### Elastic constant C13, shear modulus and elastic constant C33 for crystals that contain zinc

I ran PBE calculations in VASP for 13 crystals that contain zinc, and the table gives the resulting elastic constant C13, shear modulus and elastic constant C33.

```
crystal     structure  C13 (GPa)  shear modulus (GPa)  C33 (GPa)
MgZn2N2         P-3m1         80                   55      163.6
ZnCdSe2         P-4m2         42                   20       67.9
Zn2SeS           P3m1         35                   29      122.8
Zn2CdHg3S6       P3m1         39                   19      102.5
Mg4ZnO5          I4/m        102                  105      261.6
MgZnCdSe3        P3m1         31                   18       85.1
ZnCd3Te4         P3m1         23                   14       69.5
ZnCd2HgSe4       P3m1         32                   16       83.4
ZnFe2Co        P4/mmm        144                   68      215.0
ZnCd3Se3S         R3m         33                   18       83.4
MgZnGe2O6          R3         76                   74      255.6
ZnSnO3            R-3         82                   34      194.3
Mg2ZnCdO4      P4/mmm        106                   74      225.4
```

ZnCd3Te4 shows the lowest shear modulus (14 GPa), and Mg4ZnO5 the highest (105 GPa). Crystals with a higher shear modulus tend to have a higher elastic constant C33 as well, although the trend is not strict. One departure from the trend: ZnCdSe2 has a higher shear modulus than MgZnCdSe3 (20 GPa versus 18 GPa), while its elastic constant C33 is lower (67.9 GPa versus 85.1 GPa).